Below are outward shift of the neighbours and maximum shift of a host atom for 12 tungsten vacancies. All numbers come from our own rVV10 calculations in the unnamed plane-wave code.

\begin{tabular}{lrrrr}
\hline
crystal & crystal structure & defect & mean outward shift of neighbours (Å) & max. shift of a host atom (Å) \\
\hline
WMoSe2S2 & P3m1 & W vacancy (next to 6 S), cell of 35 atoms & 0.03 & 0.338 \\
W3MoS8 & P-6m2 & W vacancy (site 2 of 2), cell of 35 atoms & 0.00 & 0.334 \\
W4Te7Se & Cm & W vacancy (site 2 of 4), cell of 23 atoms & -0.06 & 0.384 \\
WTeS & P-6m2 & W vacancy (next to 6 Te), cell of 35 atoms & -0.08 & 0.106 \\
W4Se7S & Pm & W vacancy (site 2 of 4), cell of 23 atoms & 0.01 & 0.444 \\
WMoTe2Se2 & P3m1 & W vacancy (site 1 of 2), cell of 35 atoms & -0.02 & 0.173 \\
WMoTe2S2 & P-6m2 & W vacancy, −1.6\% biaxial strain in the (0001) plane, cell of 23 atoms & -0.10 & 0.302 \\
WTeSe & Cm & W vacancy (next to 2 Se and 4 Te), cell of 23 atoms & 0.03 & 0.392 \\
W2Mo2Te7Se & Pm & W vacancy (next to 2 Se, 4 Te and 2 W), cell of 23 atoms & 0.04 & 0.618 \\
W2Mo2Se3S5 & P3m1 & W vacancy (next to 6 S), cell of 35 atoms & 0.03 & 0.327 \\
W4Te3Se5 & Cm & W vacancy (site 4 of 4), cell of 23 atoms & 0.02 & 0.385 \\
WMoS4 & P-3m1 & W vacancy, cell of 35 atoms & 0.00 & 0.333 \\
\hline
\end{tabular}

For the outward shift of the neighbours, the W vacancy in W2Mo2Te7Se leads the table with 0.04 Å, and the W vacancy in WMoTe2S2 comes last with −0.10 Å. The table shows the maximum shift of a host atom mostly following the outward shift of the neighbours: larger outward shift of the neighbours, larger maximum shift of a host atom. Compare the W vacancy in W2Mo2Se3S5 with the W vacancy in W4Te7Se: the outward shift of the neighbours of the W vacancy in W2Mo2Se3S5 is larger (0.03 Å against −0.06 Å), and still its maximum shift of a host atom is smaller, at 0.327 Å against 0.384 Å. The 8 crystals that contain selenium have a mean outward shift of the neighbours of 0.01 Å. The others average −0.04 Å.